Calculations with PBE+D4 in CP2K provide the minimum optical phonon frequency, maximum zone-centre phonon frequency without LO shift and lattice parameter a of the 9 crystals of space group I-4m2 that contain arsenic shown in the table below.

```
crystal     min. optical phonon at Γ (cm⁻¹)  max. phonon at Γ, no LO shift (cm⁻¹)  a (Å)
AlGa2As2N                                74                                475.63   3.76
Al3AsP2                                 105                                448.30   3.91
GaIn2As2N                               -58                                407.85   3.98
AlGa2As2P                                17                                394.81   3.96
Al3SbAs2                                 69                                372.10   4.13
AlGa2SbAs2                             -143                                361.54   4.13
In3AsP2                                  50                                318.32   4.23
GaIn2As3                                -79                                237.46   4.23
GaIn2SbAs2                               34                                236.77   4.33
```

The lattice parameter a ranges from 3.76 Å for AlGa2As2N to 4.33 Å for GaIn2SbAs2. The lattice parameter a and the maximum zone-centre phonon frequency without LO shift move in opposite directions in most cases, though not in every pair of crystals. One departure concerns GaIn2As2N and AlGa2As2P. With a lattice parameter a of 3.98 Å, GaIn2As2N exceeds AlGa2As2P (3.96 Å), while its maximum zone-centre phonon frequency without LO shift, at 407.85 cm⁻¹, is higher than that of AlGa2As2P, at 394.81 cm⁻¹. The 4 crystals that contain indium have a mean lattice parameter a of 4.19 Å, compared with 3.98 Å for the remainder.

A negative phonon frequency in the table stands for an imaginary one. It follows that the corresponding structure is not stable in this form.